## Films with (100) faces: work function and mean nearest-neighbour distance

This page lists the work function and mean nearest-neighbour distance of 14 films with (100) faces. I calculated all values with PBE in GPAW.

| crystal | crystal structure | film | work function (eV) | mean nearest-neighbour distance (Å) |
|---|---|---|---|---|
| WMoSi4(100) | P4/nmm | 6.4 Å | 4.790 | 2.5475 |
| Nb2TeC(100) | Imm2 | 8.0 Å | 4.361 | 2.3070 |
| LaPt2Si2(100) | P4/nmm | 8.6 Å | 3.995 | 2.5796 |
| CoPtW2P2(100) | Pmn2_1 | 5.9 Å | 4.944 | 2.3172 |
| Y3Ag2(100) | P4/mbm | 8.3 Å | 3.390 | 2.9794 |
| NbGa3(100) | I4/mmm | 3.8 Å | 3.857 | 2.5958 |
| TiTaSi2(100) | – | 7 Å, Ta at the surface | 3.997 | 2.6438 |
| CoB(100) | – | 8 Å, Co at the surface | 4.348 | 1.9271 |
| PtSi(100) | Pnma | 8.5 Å | 4.927 | 2.4057 |
| VPt2(100) | Immm | 9.6 Å | 4.683 | 2.5725 |
| Rb2PtS2(100) | Immm | 3.7 Å | 3.079 | 2.6256 |
| InBi(100) | – | 10 Å, Bi at the surface | 3.956 | 3.1650 |
| TiPt(100) | Pmma | 9.3 Å | 4.313 | 2.6827 |
| VO2(100) | rutile | 11.5 Å | 5.846 | 1.8623 |

Sorting by work function puts the crystals roughly, but not exactly, in order of falling mean nearest-neighbour distance. One exception is WMoSi4(100): its work function is larger than that of CoB(100) (4.790 eV against 4.348 eV), yet its mean nearest-neighbour distance is larger (2.5475 Å against 1.9271 Å). The work function hardly separates CoB(100) (4.348 eV) from TiPt(100) (4.313 eV). The mean nearest-neighbour distance does: 1.9271 Å against 2.6827 Å. Of all entries, InBi(100) has the largest mean nearest-neighbour distance, at 3.1650 Å, and VO2(100) has the smallest, at 1.8623 Å.